## Calculated volume per atom, density and formation energy for crystals of space group Cmmm

For 12 crystals of space group Cmmm, volume per atom, density and formation energy were calculated with LDA using the unnamed plane-wave code and are tabulated below. The mean atomic mass is not calculated but follows from the formula. Measured volumes are usually slightly larger than those from LDA, so measured densities are slightly lower.

```
crystal   mean atomic mass (u)  volume per atom (Å³)  density (g/cm³)  formation energy (eV/atom)
WMoO4                       57                10.651              8.9                     -2.2815
Co3IrSi8                    49                12.879              6.4                     -0.5884
Co3PdSi8                    42                12.900              5.4                     -0.5495
Co3MoSi8                    41                13.139              5.2                     -0.3743
Al2CoCu                     44                13.649              5.4                     -0.3081
TiW                        116                15.224             12.6                     -0.0548
Al2CuIr                     77                15.439              8.3                     -0.4376
Ga2AgAs2                    79                18.489              7.1                      0.1189
Ga2HgAs2                    98                19.671              8.3                      0.0582
NbSbS4                      57                22.004              4.3                     -0.5745
La3Sn7                     125                26.719              7.8                     -0.7124
NbSbTe4                    121                31.754              6.3                      0.0240
```

At 31.754 Å³, the volume per atom of NbSbTe4 is the largest volume per atom in the table. At 10.651 Å³, that of WMoO4 is the smallest volume per atom. Where the volume per atom is larger, the mean atomic mass is mostly higher as well. The trend does not hold for NbSbS4 and TiW. NbSbS4 has the larger volume per atom, 22.004 Å³ against 15.224 Å³, but its mean atomic mass is lower, 57 u against 116 u.